We calculate the band gaps of 13 crystals of space group P1 with HSE06+D3(BJ), using VASP 6.6.1, and collect the results in the table below. We take the structures from an earlier relaxation with PBEsol. Unlike the other values, the mean atomic mass follows directly from the formula.

| crystal | band gap (eV) | mean atomic mass (u) |
|---|---|---|
| AlGa2In3As6 | 1.1 | 80.0 |
| GaIn5As2P4 | 1.3 | 76.5 |
| AlGaInAs3 | 1.5 | 72.7 |
| ZnCu2SnSe2S2 | 1.0 | 66.7 |
| Al3Ga2InAs6 | 1.9 | 65.4 |
| Ga4InAs2P3 | 2.0 | 63.6 |
| Ga5InAs2P4 | 1.8 | 61.4 |
| Si2Bi3PO14 | 1.6 | 46.9 |
| Na6AsPSe4S4 | 2.0 | 43.0 |
| GeO2 | 5.5 | 34.9 |
| SiGeO4 | 6.3 | 27.5 |
| Si2As3PO14 | 4.7 | 26.8 |
| SiO2 | 7.5 | 20.0 |

The band gap ranges from 1.0 eV for ZnCu2SnSe2S2 to 7.5 eV for SiO2. Most crystals that have a higher mean atomic mass show a smaller band gap. The tendency does not hold for GaIn5As2P4 and ZnCu2SnSe2S2. With 76.5 u against 66.7 u, GaIn5As2P4 has the higher mean atomic mass, yet its band gap (1.3 eV) is larger than that of ZnCu2SnSe2S2 (1.0 eV). We see the same break for Al3Ga2InAs6 compared with Si2Bi3PO14. The mean atomic mass of Al3Ga2InAs6 is higher, at 65.4 u against 46.9 u for Si2Bi3PO14, while its band gap is larger, at 1.9 eV against 1.6 eV. A mean band gap of 5.1 eV holds for the 5 crystals that contain oxygen, against 1.6 eV for the remaining ones.